Point defects in crystals that contain chromium: distance to the site's neighbours and maximum gap near the Fermi level

The data cover 6 point defects in crystals that contain chromium. For each one the table gives the distance to the site's neighbours and maximum gap near the Fermi level. We calculated them with r2SCAN+rVV10, using the unnamed code.

```
crystal,crystal structure,defect,mean distance to neighbours (Å),max. gap near the Fermi level (eV)
MgCrF6,R-3,"Fe-doped, cell of 32 atoms",1.8476,1.5
CrO3,Ama2,"N-doped, cell of 32 atoms",1.7739,1.1
CrF2,P2_1/c,"Sb-doped, −1.2% biaxial strain in the (100) plane, cell of 36 atoms",2.2110,0.8
CrIn2TeO8,Cmmm,"F-doped, cell of 24 atoms",2.0048,0.6
CrCuS2,R3m,"Mn-doped, cell of 28 atoms",2.5061,0.5
MgMnCr4Se8,F-43m,"Cd-doped, cell of 28 atoms",2.7412,0.4
```

Cd-doped MgMnCr4Se8 has the largest distance to the site's neighbours in the table, 2.7412 Å. N-doped CrO3 has the smallest distance to the site's neighbours, 1.7739 Å. As a rule of thumb, a larger maximum gap near the Fermi level comes with a smaller distance to the site's neighbours in this table. Some crystals do not follow it. The trend does not hold for Fe-doped MgCrF6 and N-doped CrO3. Maximum gap near the Fermi level: 1.5 eV for Fe-doped MgCrF6, 1.1 eV for N-doped CrO3. Distance to the site's neighbours: 1.8476 Å for Fe-doped MgCrF6, 1.7739 Å for N-doped CrO3. So Fe-doped MgCrF6 has the larger maximum gap near the Fermi level, but its distance to the site's neighbours is larger.